**Computed values of volume per atom and density for crystals that contain titanium**

Listed in the table are the volume per atom and density of 10 crystals that contain titanium, computed with PBE using the unnamed code. The mean atomic mass, by contrast, is not a result of the calculations. It can be found from the formula.

```json
[
  {"crystal": "TiTaRu2Si4 (P2/m)", "mean atomic mass (u)": 67.91, "volume per atom (Å³)": 14.5, "density (g/cm³)": 7.767},
  {"crystal": "Ti2MnBe (Heusler)", "mean atomic mass (u)": 39.92, "volume per atom (Å³)": 13.1, "density (g/cm³)": 5.079},
  {"crystal": "Ba2Ti3PbO9 (P3m1)", "mean atomic mass (u)": 51.30, "volume per atom (Å³)": 13.2, "density (g/cm³)": 6.449},
  {"crystal": "HfTiSbP (P3m1)", "mean atomic mass (u)": 94.77, "volume per atom (Å³)": 19.4, "density (g/cm³)": 8.095},
  {"crystal": "HfTiSbP (P-3m1)", "mean atomic mass (u)": 94.77, "volume per atom (Å³)": 19.4, "density (g/cm³)": 8.094},
  {"crystal": "Ti2C (Fd-3m)", "mean atomic mass (u)": 35.91, "volume per atom (Å³)": 13.4, "density (g/cm³)": 4.445},
  {"crystal": "TiPt8 (I4/mmm)", "mean atomic mass (u)": 178.72, "volume per atom (Å³)": 15.5, "density (g/cm³)": 19.164},
  {"crystal": "Ti3Se2O4 (C2)", "mean atomic mass (u)": 40.62, "volume per atom (Å³)": 25.3, "density (g/cm³)": 2.667},
  {"crystal": "TiZn2AuPd4 (R-3m)", "mean atomic mass (u)": 100.16, "volume per atom (Å³)": 15.4, "density (g/cm³)": 10.768},
  {"crystal": "TiSnS4 (Imma)", "mean atomic mass (u)": 49.14, "volume per atom (Å³)": 22.5, "density (g/cm³)": 3.623}
]
```

As a rule, though not without exceptions, the crystals whose density is higher also have a higher mean atomic mass. Ti2MnBe and TiSnS4 are an example that does not fit. Although the density of Ti2MnBe is higher (5.079 g/cm³, versus 3.623 g/cm³ for TiSnS4), its mean atomic mass is lower (39.92 u, versus 49.14 u).

Even with heavier atoms, TiSnS4 ends up less dense than Ti2MnBe. Its volume per atom is 22.5 Å³, compared with 13.1 Å³ for Ti2MnBe. As density is the ratio of mean atomic mass to volume per atom, the larger volume of TiSnS4 explains the result. The density is highest for TiPt8 (19.164 g/cm³) and lowest for Ti3Se2O4 (2.667 g/cm³).